### Maximum atomic spin moment, formation energy and density for a set of crystals of space group Fmm2

The table lists the maximum atomic spin moment, formation energy and density of 10 crystals of space group Fmm2, calculated with PBEsol in GPAW 26.7.0.

```
crystal      max. spin moment of an atom (μB)  formation energy (eV/atom)  density (g/cm³)
FeCoNi2B2                                1.81                       −0.30             8.20
Fe3NiB2                                  1.99                       −0.33             7.84
Fe2SiGe3                                 1.19                       −0.21             7.39
Tl2OsBr3Cl3                              1.25                       −0.68             6.54
FeCu2SiTe4                               2.77                        0.02             5.91
FeCu2SnS4                                2.89                       −0.37             4.66
Rb2OsBr3Cl3                              1.30                       −1.15             4.55
K2OsBr3Cl3                               1.30                       −1.12             4.14
Na2OsBr3Cl3                              1.29                       −0.95             3.93
Li2VSe2                                  2.40                       −0.72             3.67
```

The highest density belongs to FeCoNi2B2, at 8.20 g/cm³, and the lowest density to Li2VSe2, at 3.67 g/cm³. Where the density is higher, the formation energy tends to be higher as well. The tendency does not hold for Fe3NiB2 against FeCu2SiTe4. With a density of 7.84 g/cm³ against 5.91 g/cm³, Fe3NiB2 still has a formation energy of −0.33 eV/atom, which is lower than the 0.02 eV/atom of FeCu2SiTe4.